### Table of surface energy and mean nearest-neighbour distance for films with (111) faces that contain palladium

Calculations with PET-OMat-S in UPET gave surface energy and mean nearest-neighbour distance for 9 films with (111) faces that contain palladium. The table collects the results.

| crystal | crystal structure | film | surface energy (J/m²) | mean nearest-neighbour distance (Å) |
|---|---|---|---|---|
| PdSe2(111) | Pa-3 | 3.6 Å | 0.57 | 2.3994 |
| LaPd3(111) | Cu3Au type | 7.2 Å | 1.00 | 2.9111 |
| PdPt3(111) | Cu3Au type | 11.4 Å | 1.46 | 2.7796 |
| AuPd3(111) | Cu3Au type | 9.1 Å | 1.20 | 2.8147 |
| LiPd3(111) | Cu3Au type | 4.5 Å | 1.17 | 2.7056 |
| Ag3Pd(111) | Cu3Au type | 7.1 Å | 0.87 | 2.8536 |
| PdSb2(111) | Pa-3 | 11.2 Å | 0.72 | 2.7149 |
| Fe3Pd(111) | Cu3Au type | 4.3 Å | 1.87 | 2.5063 |
| Pd(111) | fcc | 15.9 Å | 1.26 | 2.7830 |

No clear link between the surface energy and the mean nearest-neighbour distance appears in these data. The mean nearest-neighbour distance ranges from 2.3994 Å for PdSe2(111) to 2.9111 Å for LaPd3(111).